We report here the effective hole mass and minimum direct gap of 6 crystals of space group Cm that contain oxygen, as calculated at the LDA level in SIESTA 5.4.2. The geometries were taken from earlier relaxations performed with rev-vdW-DF2. It should be borne in mind that the mean atomic mass is determined by the formula and not by the calculations.

| crystal | hole mass (mₑ) | minimum direct gap (eV) | mean atomic mass (u) |
|---|---|---|---|
| ZnSn7O8 | 2.3 | 0.5 | 64.0 |
| MgSn3O4 | 2.2 | 1.3 | 55.6 |
| CdSnO2 | 2.0 | 1.4 | 65.8 |
| MgGeO2 | 1.8 | 1.9 | 32.2 |
| MgGeSn2O4 | 1.5 | 1.9 | 49.8 |
| SnPbO2 | 1.3 | 1.5 | 89.5 |

At 2.3 mₑ, the effective hole mass of ZnSn7O8 is the largest in the set. The smallest value, 1.3 mₑ, belongs to SnPbO2. Crystals with a larger effective hole mass generally have a smaller minimum direct gap. This tendency is not without exceptions. MgGeO2 has a larger effective hole mass than SnPbO2 (1.8 mₑ against 1.3 mₑ), yet its minimum direct gap is larger (1.9 eV against 1.5 eV).